Point defects in crystals that contain strontium: calculated gap between filled and empty levels and maximum atomic spin moment

For 8 point defects in crystals that contain strontium, the gap between filled and empty levels and maximum atomic spin moment listed in the table are results of calculations carried out with CP2K at the PBEsol level. All crystals were first relaxed at the HSE06 level, and these structures were then used throughout.

| crystal | crystal structure | defect | gap between filled and empty levels (eV) | max. spin moment of an atom (μB) |
|---|---|---|---|---|
| SrAl4O7 | C2/c | P-doped, cell of 24 atoms | 0.46 | 0.747 |
| Sr3V2O8 | R-3m | P-doped, cell of 52 atoms | 0.56 | 0.831 |
| SrTiO3 | I4/mcm | Si-doped, cell of 40 atoms | 0.43 | 1.388 |
| Sr2Hf3O8 | C2/m | P-doped, cell of 26 atoms | 0.48 | 0.829 |
| Sr2TiO4 | I4/mmm | P-doped, cell of 35 atoms | 0.58 | 0.484 |
| Sr2SnO4 | Cmce | P-doped, cell of 28 atoms | 0.25 | 0.579 |
| SrCa4O5 | C2/m | P-doped, cell of 30 atoms | 0.00 | 0.739 |
| Sr5TeSe4 | I4/m | Sb-doped, cell of 40 atoms | 0.00 | 0.693 |

Knowing the gap between filled and empty levels of a crystal in this set says little about its maximum atomic spin moment, since the two vary without any evident pattern.